**Calculated density, electronic permittivity and minimum direct gap for crystals that contain scandium**

Here we look at 6 crystals that contain scandium. For each one, the table gives the density, electronic permittivity and minimum direct gap as calculated with PBE using the unnamed plane-wave code.

| crystal | structure | density (g/cm³) | electronic relative permittivity | minimum direct gap (eV) |
|---|---|---|---|---|
| Y2ScAlN4 | R-3m | 5.139 | 9.86 | 1.3 |
| YScInN3 | Imm2 | 6.128 | 9.57 | 1.5 |
| Sc4AlInN6 | C2 | 4.978 | 9.05 | 1.8 |
| ScAgO2 | P6_3/mmc | 5.436 | 5.89 | 2.6 |
| ScAl3Ga2N6 | P3m1 | 4.149 | 5.47 | 2.9 |
| Na3ScCl6 | P2_1/c | 2.203 | 2.86 | 4.0 |

One trend stands out: when the minimum direct gap is larger, the density is in most cases lower. Not every pair follows it. Compare YScInN3 and Y2ScAlN4: the minimum direct gap of YScInN3 is 1.5 eV, that of Y2ScAlN4 is 1.3 eV, but for the density we find 6.128 g/cm³ for YScInN3 and 5.139 g/cm³ for Y2ScAlN4, so the density of YScInN3 is higher. The highest density belongs to YScInN3, at 6.128 g/cm³. At the other end sits Na3ScCl6, whose density of 2.203 g/cm³ is the lowest in the table. Whether all of these crystals can be made is not something these calculations show. Some of them exist only on paper.